Calculated values (PBEsol, the unnamed code) of the basal-plane phonon-limited resistivity at 300 K, elastic constant C33, bulk modulus and density are tabulated for 17 crystals that contain vanadium.

| crystal | structure | basal-plane phonon-limited resistivity at 300 K (μΩ cm) | C33 (GPa) | bulk modulus (GPa) | density (g/cm³) |
|---|---|---|---|---|---|
| V2W3C5 | P-6m2 | 30.8 | 866.70 | 359.92 | 12.060 |
| VWN2 | P-6m2 | 14.4 | 854.97 | 375.52 | 11.777 |
| VW3CN3 | P3m1 | 39.7 | 790.78 | 384.73 | 13.978 |
| TiVMo2N4 | P3m1 | 43.0 | 773.65 | 345.45 | 7.657 |
| TiTaVN3 | P-6 | 32.3 | 659.48 | 292.93 | 8.722 |
| ZrTaVN3 | P-6 | 48.0 | 606.86 | 277.35 | 9.325 |
| Ti3VC4 | I4/mmm | 27.8 | 594.81 | 282.81 | 5.263 |
| TaVC2 | R-3m | 30.1 | 591.67 | 326.42 | 10.737 |
| VB2 | P6/mmm | 8.5 | 512.53 | 300.22 | 5.242 |
| VWN | R3m | 26.6 | 475.09 | 315.73 | 12.406 |
| Ta3VN2 | P3m1 | 18.2 | 450.41 | 275.69 | 13.735 |
| V3WSi2C2 | P3m1 | 30.8 | 346.66 | 228.51 | 7.546 |
| V2GaC | R3m | 11.4 | 343.03 | 189.75 | 6.590 |
| NbVCS | R3m | 20.4 | 339.30 | 204.72 | 6.314 |
| V3Ga2WC2 | P3m1 | 14.1 | 324.63 | 201.43 | 8.681 |
| VWC | I-4m2 | 32.7 | 283.68 | 249.03 | 11.753 |
| V2In | I4/mmm | 11.6 | 216.79 | 146.66 | 7.716 |

Where the bulk modulus is higher, the elastic constant C33 is mostly higher too. VWN and ZrTaVN3 run against this. VWN has the higher bulk modulus (315.73 GPa against 277.35 GPa), but its elastic constant C33, 475.09 GPa, is lower than the 606.86 GPa of ZrTaVN3.